### Table of net spin moment per atom and density of states near the Fermi level for single layers

Here you'll find 7 single layers. For each, the net spin moment per atom and density of states near the Fermi level were calculated with PBE in CP2K. For the structures, we relied on a prior relaxation with PBEsol.

```
crystal     net moment per atom (μB)  DOS within 0.2 eV of the Fermi level (states/eV per atom)
TaVAs2Br2                       0.22                                                      0.614
HfVTe2Se2                       0.24                                                      0.458
Fe2PCl                          1.20                                                      0.640
Fe2AsCl                         1.20                                                      0.407
Fe2BiCl                         1.32                                                      0.507
Fe2SbCl                         1.26                                                      0.403
ReW2MoSeS7                      0.07                                                      0.415
```

For this set, the density of states near the Fermi level and the net spin moment per atom look largely unrelated. Among these, Fe2BiCl has the largest net spin moment per atom (1.32 μB) and ReW2MoSeS7 has the smallest net spin moment per atom (0.07 μB).